**Density, formation energy and volume per atom of crystals of space group C2/m**

Using GPAW and PBE, the density, formation energy and volume per atom were calculated for 7 crystals of space group C2/m. The results are tabulated below.

| crystal | density (g/cm³) | formation energy (eV/atom) | volume per atom (Å³) |
|---|---|---|---|
| La2AlNiO6 | 6.62 | −2.65 | 11.5 |
| Zr5HfN6 | 8.29 | −1.76 | 12.0 |
| MgZnSnSe4 | 4.94 | −0.56 | 25.2 |
| Co3RuSi8 | 5.16 | −0.39 | 13.5 |
| ScHf3Al2Ga2 | 8.55 | −0.38 | 18.8 |
| Pt2IrTe6 | 9.75 | −0.38 | 25.5 |
| CaGa4 | 5.05 | −0.35 | 21.0 |

Among the crystals listed, Pt2IrTe6 has the largest volume per atom, at 25.5 Å³, while La2AlNiO6 has the smallest, at 11.5 Å³. Taken as a whole, the entries with a larger volume per atom also show a higher formation energy in most cases. A case that does not fit is the comparison of MgZnSnSe4 (volume per atom 25.2 Å³, formation energy −0.56 eV/atom) with ScHf3Al2Ga2 (volume per atom 18.8 Å³, formation energy −0.38 eV/atom), where the larger volume per atom is accompanied by a lower formation energy.